# Computed distance to the site's neighbours and change in volume per atom for point defects in crystals that contain sulfur

All entries in the table come from rev-vdW-DF2 calculations in VASP and give the distance to the site's neighbours and change in volume per atom of 15 point defects in crystals that contain sulfur.

| crystal | crystal structure | defect | mean distance to neighbours (Å) | change in volume (%) |
|---|---|---|---|---|
| ZrPtTe2S2 | Pm | Br-doped, cell of 24 atoms | 2.723 | -0.772 |
| Pt4Se5S3 | P3m1 | Fe-doped, cell of 36 atoms | 2.400 | -2.167 |
| MoS2 | P6_3/mmc | 6.25% Cl | 2.520 | -0.056 |
| TiMoS4 | P-6m2 | Hf-doped, cell of 24 atoms | 2.495 | 1.867 |
| SnSeS | P3m1 | 8.33% P | 2.632 | -0.681 |
| Mo2Se3S | P3m1 | Sb-doped, cell of 24 atoms | 2.765 | 0.805 |
| Zr2Se3S | P3m1 | As-doped, cell of 24 atoms | 2.679 | -1.349 |
| HfTiSe2S2 | P3m1 | P-doped, cell of 24 atoms | 2.555 | -2.118 |
| Mo2TeSe2S | P3m1 | 25% Br | 2.711 | 1.370 |
| Ge4TeSe2S | Pm | 25% Ga | 2.774 | -3.154 |
| GeS | Pnma | 12.5% Li | 2.645 | -6.381 |
| PtSn2SeS5 | P3m1 | Rh-doped, cell of 36 atoms | 2.398 | -1.811 |
| Sc2Ge2S5 | P-3m1 | Ti-doped, cell of 36 atoms | 2.537 | -1.130 |
| WMoSeS3 | Cm | Fe-doped, cell of 24 atoms | 2.360 | -0.519 |
| PtSeS | P3m1 | P-doped, cell of 36 atoms | 2.383 | -1.500 |

The table shows no clear relation between distance to the site's neighbours and change in volume per atom.